For 11 crystals of four elements, the maximum atomic spin moment and band gap were calculated in VASP at the HSE06 level and are listed below. Structures used here had been relaxed beforehand with PBEsol. The column for mean atomic mass follows from each formula and is not an output of the calculations.

```json
[
  {"crystal": "FeRuBi2O6", "structure": "P4/mmm", "max. spin moment of an atom (μB)": 4.153, "band gap (eV)": 0.00, "mean atomic mass (u)": 67.1},
  {"crystal": "Ba2TaRuO6", "structure": "P4/mmm", "max. spin moment of an atom (μB)": 0.798, "band gap (eV)": 0.00, "mean atomic mass (u)": 65.3},
  {"crystal": "VPb2BiO6", "structure": "P4/mmm", "max. spin moment of an atom (μB)": 1.012, "band gap (eV)": 0.00, "mean atomic mass (u)": 77.0},
  {"crystal": "Ti2TaVS8", "structure": "Cmm2", "max. spin moment of an atom (μB)": 1.656, "band gap (eV)": 0.00, "mean atomic mass (u)": 48.7},
  {"crystal": "ZrHfVSe6", "structure": "P3m1", "max. spin moment of an atom (μB)": 2.029, "band gap (eV)": 0.00, "mean atomic mass (u)": 88.3},
  {"crystal": "Ba2MnMoO6", "structure": "Fm-3m", "max. spin moment of an atom (μB)": 4.441, "band gap (eV)": 0.49, "mean atomic mass (u)": 52.2},
  {"crystal": "FeCu2SnS4", "structure": "Fmm2", "max. spin moment of an atom (μB)": 3.412, "band gap (eV)": 1.22, "mean atomic mass (u)": 53.7},
  {"crystal": "Ba2TiMnO6", "structure": "Fm-3m", "max. spin moment of an atom (μB)": 2.903, "band gap (eV)": 2.15, "mean atomic mass (u)": 47.3},
  {"crystal": "BaHfFe2O6", "structure": "R3", "max. spin moment of an atom (μB)": 4.121, "band gap (eV)": 3.38, "mean atomic mass (u)": 52.4},
  {"crystal": "BaZrFe2O6", "structure": "R3", "max. spin moment of an atom (μB)": 4.117, "band gap (eV)": 3.39, "mean atomic mass (u)": 43.6},
  {"crystal": "LiFePO4", "structure": "Pnma", "max. spin moment of an atom (μB)": 3.700, "band gap (eV)": 4.06, "mean atomic mass (u)": 22.5}
]
```

Where band gap is larger, mean atomic mass is usually lower. Against the tendency, FeCu2SnS4 shows a larger band gap than Ti2TaVS8 (1.22 eV vs. 0.00 eV), while its mean atomic mass is higher (53.7 u vs. 48.7 u). Splitting the table, the 5 crystals that contain iron average 2.41 eV in band gap, while the remaining ones average 0.44 eV.

Whether every crystal listed here can actually be made is not something these calculations establish. Some of them exist only on paper.